The table lists gap between filled and empty levels, maximum shift of a host atom and outward shift of the neighbours for 7 point defects in crystals that contain selenium, calculated with r2SCAN in the unnamed plane-wave code.

| crystal | crystal structure | defect | gap between filled and empty levels (eV) | max. shift of a host atom (Å) | mean outward shift of neighbours (Å) |
|---|---|---|---|---|---|
| MgZn4SeS4 | R3m | S vacancy (site 1 of 4), cell of 29 atoms | 1.96 | 0.565 | -0.3 |
| MgZnSeS | P3m1 | Se vacancy (next to 1 Mg and 3 Zn), cell of 47 atoms | 1.61 | 0.821 | -0.2 |
| Zn2Hg3Te4Se | R3m | Se-on-Hg antisite (site 2 of 3), cell of 30 atoms | 0.45 | 0.888 | 0.0 |
| ZrSnSe4 | – | Se-on-Sn antisite, sheet, cell of 36 atoms | 0.27 | 0.139 | -0.1 |
| Sc2MnSe4 | spinel | Sc vacancy, cell of 27 atoms | 0.00 | 0.129 | 0.1 |
| Zn3Cd4SeS6 | R3m | Cd vacancy (site 1 of 4), cell of 41 atoms | 0.00 | 0.191 | -0.2 |
| ZnGaAgSe3 | Cm | Se-on-Ag antisite, cell of 36 atoms | 0.00 | 0.445 | 0.2 |

Crystals with a larger gap between filled and empty levels mostly have a larger maximum shift of a host atom. The comparison between the S vacancy in MgZn4SeS4 and the Se-on-Hg antisite in Zn2Hg3Te4Se breaks the pattern. The gap between filled and empty levels is 1.96 eV for the S vacancy in MgZn4SeS4 and 0.45 eV for the Se-on-Hg antisite in Zn2Hg3Te4Se, but the maximum shift of a host atom of the S vacancy in MgZn4SeS4, 0.565 Å, is smaller than the 0.888 Å found for the Se-on-Hg antisite in Zn2Hg3Te4Se. The Se-on-Hg antisite in Zn2Hg3Te4Se has the largest maximum shift of a host atom (0.888 Å), the Sc vacancy in Sc2MnSe4 the smallest (0.129 Å).